Crystals of space group I-42m that contain sulfur: lattice parameter a, density and band gap

The table lists 20 crystals of space group I-42m that contain sulfur with their lattice parameter a, density and band gap. All values were calculated with r2SCAN in the unnamed plane-wave code.

\begin{tabular}{lrrr}
\hline
crystal & a (Å) & density (g/cm³) & band gap (eV) \\
\hline
LiMg2InS4 & 5.6921 & 2.72 & 3.286 \\
Mg2AlAgS4 & 5.7174 & 2.95 & 2.946 \\
BaLi2GeS4 & 6.6663 & 3.23 & 2.580 \\
Mg2GaAgS4 & 5.7380 & 3.33 & 2.622 \\
Mg2InCuS4 & 5.6091 & 3.36 & 1.528 \\
Cu2PS4 & 5.4777 & 3.50 & 0.000 \\
Mg2InAgS4 & 5.7981 & 3.51 & 2.220 \\
Be2GaCuS4 & 5.0757 & 3.53 & 2.482 \\
SrCu2SiS4 & 6.2078 & 3.90 & 1.724 \\
ScGaCu2S4 & 5.4926 & 3.90 & 1.256 \\
Li4Cu3AgS4 & 5.7006 & 4.14 & 0.642 \\
CdAg2SiS4 & 5.5492 & 4.51 & 1.408 \\
GaCd2AgS4 & 5.8281 & 4.70 & 1.452 \\
CdCu2SnS4 & 5.5824 & 4.76 & 0.286 \\
MgCd2HgS4 & 5.8260 & 4.84 & 1.612 \\
HfZnCu2S4 & 5.4507 & 5.26 & 1.472 \\
ZnCu2PbS4 & 5.5092 & 5.31 & 0.000 \\
GaTlCu2S4 & 5.5035 & 5.40 & 0.000 \\
TaCu3S4 & 5.3221 & 5.55 & 0.753 \\
HfZnAu2S4 & 5.6445 & 7.12 & 1.339 \\
\hline
\end{tabular}

The series Mg2AlAgS4 2.946 eV, Mg2GaAgS4 2.622 eV, Mg2InAgS4 2.220 eV changes one element at a time, down a single group. The band gap drops steadily along it. On the whole, a crystal with a larger band gap has a lower density. This is a tendency, not a law. Compare MgCd2HgS4 and Cu2PS4. MgCd2HgS4 has the larger band gap, 1.612 eV against 0.000 eV. But its density, 4.84 g/cm³, is higher than the 3.50 g/cm³ of Cu2PS4. The mean band gap is 2.369 eV for the 6 crystals that contain magnesium, and 1.100 eV for the rest. Not all of these crystals are known to be makeable. Some exist only on paper, and these calculations do not settle the matter.